The table covers 10 crystals of three elements. Its columns give the elastic constant C11, elastic constant C33 and maximum zone-centre phonon frequency without LO shift. Every value comes from a calculation with PET-OMat-S+D3(BJ) in UPET 0.3.1.

| crystal | C11 (GPa) | C33 (GPa) | max. phonon at Γ, no LO shift (cm⁻¹) |
|---|---|---|---|
| TiSi5N8 (I-4) | 317.3 | 307.82 | 924.87 |
| MgSnN2 (P3m1) | 221.5 | 200.96 | 645.50 |
| HgICl (P-4m2) | 34.2 | 14.58 | 208.30 |
| HgPbI4 (P3m1) | 20.5 | 20.21 | 129.01 |
| B2PN (P-6m2) | 425.0 | 31.13 | 1333.67 |
| Lu2SeS2 (P-3m1) | 55.9 | 93.09 | 295.80 |
| CdHgCl4 (P-4m2) | 49.1 | 19.50 | 260.09 |
| CdHgI4 (P-4m2) | 30.6 | 14.96 | 160.09 |
| Bi3Te2Se (P-3m1) | 70.9 | 48.56 | 154.79 |
| TiPbCl6 (R3) | 25.7 | 19.63 | 316.21 |

The elastic constant C33 ranges from 14.58 GPa for HgICl to 307.82 GPa for TiSi5N8. Where the elastic constant C11 is higher, the elastic constant C33 is mostly higher too. HgICl is an exception. Its elastic constant C11 is higher than that of HgPbI4, 34.2 GPa against 20.5 GPa. Yet its elastic constant C33 is lower, 14.58 GPa against 20.21 GPa. The mean elastic constant C33 is 179.97 GPa for the 3 crystals that contain nitrogen. It is 32.93 GPa for the remaining ones.